### Overview of the calculated net spin moment per atom and density of states near the Fermi level of films that contain iron

Listed below are the net spin moment per atom and density of states near the Fermi level of 14 films that contain iron, as calculated with r2SCAN using the unnamed code.

| crystal | crystal structure | film | net moment per atom (μB) | DOS within 0.2 eV of the Fermi level (states/eV per atom) |
|---|---|---|---|---|
| Al2Fe3Co5(110) | – | 10 Å, Al at the surface | 1.6 | 0.25 |
| Zr3FeCo2B3C3(100) | – | 10 Å, Fe at the surface | 0.1 | 0.40 |
| Al5Fe3(110) | P4/mmm | 4.1 Å | 0.8 | 0.46 |
| Fe4Sn3Pb(10-11) | – | 8 Å, Pb at the surface | 1.3 | 0.46 |
| ZrFe6Ge4(0001) | R-3m | 19.7 Å | 1.5 | 0.46 |
| AlFe4Si2(001) | – | 10 Å, Si at the surface | 1.4 | 0.50 |
| CrFe2MoSi4(001) | – | 9 Å, Cr at the surface | 0.9 | 0.51 |
| InFe4Sn3(10-11) | – | 8 Å, In at the surface | 1.3 | 0.51 |
| Fe3Co5Mo2(110) | – | 10 Å, Mo at the surface | 1.8 | 0.62 |
| Fe3Co5Pd2(110) | – | 10 Å, Pd at the surface | 1.8 | 0.65 |
| Fe2Ag3(001) | – | 10 Å, Fe at the surface | 1.3 | 0.83 |
| FeCo8Ni3(10-10) | P-31m | 3.7 Å | 1.8 | 0.84 |
| FeRu4(10-10) | – | 12 Å, Fe at the surface | 0.6 | 0.93 |
| FeCo4Ni4(001) | I4/mmm | 6.9 Å | 1.5 | 1.02 |

For the crystals in the table, the net spin moment per atom gives no clear indication of the density of states near the Fermi level. When the crystals are divided according to whether they contain aluminium, the mean density of states near the Fermi level is 0.40 states/eV per atom for the 3 that do and 0.66 states/eV per atom for those that do not.